The table below lists the mean nearest-neighbour distance and density of states near the Fermi level of 10 films with (11-20) faces, all calculated with PBEsol in VASP 6.6.1.

<table>
<tr><th>crystal</th><th>crystal structure</th><th>film</th><th>mean nearest-neighbour distance (Å)</th><th>DOS within 0.2 eV of the Fermi level (states/eV per atom)</th></tr>
<tr><td>TiNiSi4(11-20)</td><td>R-3m</td><td>5.5 Å</td><td>2.324</td><td>0.59</td></tr>
<tr><td>Lu(11-20)</td><td>hcp</td><td>6.9 Å</td><td>3.253</td><td>1.66</td></tr>
<tr><td>MoP(11-20)</td><td>WC type</td><td>9.6 Å</td><td>2.406</td><td>0.89</td></tr>
<tr><td>ZrWN2(11-20)</td><td>P-6m2</td><td>3.6 Å</td><td>2.038</td><td>0.53</td></tr>
<tr><td>NiPt(11-20)</td><td>WC type</td><td>9.4 Å</td><td>2.490</td><td>1.61</td></tr>
<tr><td>InNiAuSn(11-20)</td><td>P3m1</td><td>8.3 Å</td><td>2.559</td><td>0.58</td></tr>
<tr><td>LuMg(11-20)</td><td>–</td><td>10 Å, Lu at the surface</td><td>3.210</td><td>1.38</td></tr>
<tr><td>TaNbCN(11-20)</td><td>R-3m</td><td>7.8 Å</td><td>2.102</td><td>0.43</td></tr>
<tr><td>TaHgS2(11-20)</td><td>R-3m</td><td>9.9 Å</td><td>2.485</td><td>0.25</td></tr>
<tr><td>PtTe(11-20)</td><td>R-3m</td><td>6.0 Å</td><td>2.577</td><td>0.69</td></tr>
</table>

The density of states near the Fermi level is highest for Lu(11-20) (1.66 states/eV per atom) and lowest for TaHgS2(11-20) (0.25 states/eV per atom). The mean nearest-neighbour distance and the density of states near the Fermi level broadly rise together: the crystals with a larger mean nearest-neighbour distance are, for the most part, those with a higher density of states near the Fermi level. Compare InNiAuSn(11-20) with MoP(11-20). The mean nearest-neighbour distance of InNiAuSn(11-20) is larger (2.559 Å against 2.406 Å), while its density of states near the Fermi level is lower (0.58 states/eV per atom against 0.89 states/eV per atom). A further case runs against the trend. For TaHgS2(11-20) the mean nearest-neighbour distance is 2.485 Å and for TiNiSi4(11-20) it is 2.324 Å, so TaHgS2(11-20) has the larger mean nearest-neighbour distance. Even so, the density of states near the Fermi level of TaHgS2(11-20), 0.25 states/eV per atom, is lower than the 0.59 states/eV per atom of TiNiSi4(11-20).